Table of density, maximum atomic spin moment, Drude plasma energy and volume per atom for crystals of two elements

This table holds the density, maximum atomic spin moment, Drude plasma energy and volume per atom that I calculated for 7 crystals of two elements. The calculations were done with PBEsol in VASP 6.6.1.

| crystal | density (g/cm³) | max. spin moment of an atom (μB) | Drude plasma energy (eV) | volume per atom (Å³) |
|---|---|---|---|---|
| Co3Pd (P4/mmm) | 10.189 | 1.73 | 6.5 | 11.539 |
| FeW (P4/nmm) | 14.979 | 1.73 | 4.8 | 13.286 |
| CoOs (P-6m2) | 16.601 | 1.69 | 5.8 | 12.461 |
| CoPd3 (Cu3Au type) | 11.460 | 2.01 | 6.4 | 13.700 |
| FeNi (CsCl type) | 8.625 | 2.68 | 6.8 | 11.025 |
| FeCo (I4_1/amd) | 8.821 | 2.44 | 5.9 | 10.803 |
| AgRh (P4/mmm) | 11.625 | 0.57 | 6.5 | 15.054 |

The highest Drude plasma energy in the table belongs to FeNi (6.8 eV), the lowest to FeW (4.8 eV). Sorting by density shows a tendency: the crystals with a higher density mostly have a lower Drude plasma energy. This does not hold for AgRh and FeCo. Although AgRh has the higher density (11.625 g/cm³ against 8.821 g/cm³), its Drude plasma energy of 6.5 eV is higher than that of FeCo, 5.9 eV.